### Crystals that contain silicon: calculated density, maximum zone-centre phonon frequency without LO shift and formation energy

Below are calculated values of the density, maximum zone-centre phonon frequency without LO shift and formation energy for 8 crystals that contain silicon, obtained with SevenNet-0 in SevenNet 0.13.0.

| crystal | density (g/cm³) | max. phonon at Γ, no LO shift (cm⁻¹) | formation energy (eV/atom) |
|---|---|---|---|
| TiSi2SnO8 (P-4m2) | 2.218 | 1128.2 | -2.4972 |
| IrSi (CsCl type) | 13.627 | 36.2 | -0.3981 |
| Si7C3 (Imm2) | 2.859 | 661.6 | 0.1586 |
| FeNi3Si2 (P-3m1) | 7.351 | 343.5 | -0.4595 |
| Si4GeC5 (R3m) | 3.756 | 840.4 | -0.1398 |
| TaAlSi2O8 (I-4m2) | 5.449 | 1043.3 | -2.7282 |
| NiPdSiGe (P2_1/m) | 7.627 | 321.5 | -0.4611 |
| PdSi (P2_13) | 7.735 | 236.9 | -0.4919 |

TiSi2SnO8 stands out with the highest maximum zone-centre phonon frequency without LO shift, 1128.2 cm⁻¹, whereas the lowest value, 36.2 cm⁻¹, is found for IrSi. There is a general tendency for the maximum zone-centre phonon frequency without LO shift to be lower where the density is higher. TaAlSi2O8 and Si7C3 go against this tendency: with a density of 5.449 g/cm³, TaAlSi2O8 exceeds Si7C3 (2.859 g/cm³) in this respect, yet its maximum zone-centre phonon frequency without LO shift, 1043.3 cm⁻¹, is higher than that of Si7C3, 661.6 cm⁻¹.